The numbers below are calculated, not measured. They give formation energy and density for 10 crystals of space group I4/mmm, from r2SCAN+D3(BJ) runs in VASP 6.6.1. The mean atomic mass isn't a calculated result. It follows from the formula.

```
crystal,formation energy (eV/atom),mean atomic mass (u),density (g/cm³)
Na2La2AsCl5,-2.1240,57.60,3.051
Na2La2SbCl5,-2.0179,62.28,3.064
Na2La2NCl5,-1.9871,51.51,3.151
Ti2CS2,-0.9459,34.37,3.270
Zn3Cu2Cl2O4,-0.8518,41.65,5.828
GaSe,-0.4491,74.35,6.155
Hf2CS2,-1.0852,86.62,7.086
Hf2Se2C,-0.9458,105.39,7.897
WAs2,0.2561,111.23,10.184
PdBi2,-0.1643,174.79,11.859
```

The highest density in the table belongs to PdBi2 (11.859 g/cm³). The lowest belongs to Na2La2AsCl5 (3.051 g/cm³). Density and formation energy tend to go together. Where the density is higher, the formation energy is usually higher too. Compare Hf2CS2 with Zn3Cu2Cl2O4. Hf2CS2 has a higher density (7.086 g/cm³ against 5.828 g/cm³). Its formation energy, though, is lower: -1.0852 eV/atom against -0.8518 eV/atom. Hf2Se2C does not follow the tendency either, compared with GaSe. Its density is higher, at 7.897 g/cm³ against 6.155 g/cm³. Its formation energy is lower, though, at -0.9458 eV/atom against -0.4491 eV/atom.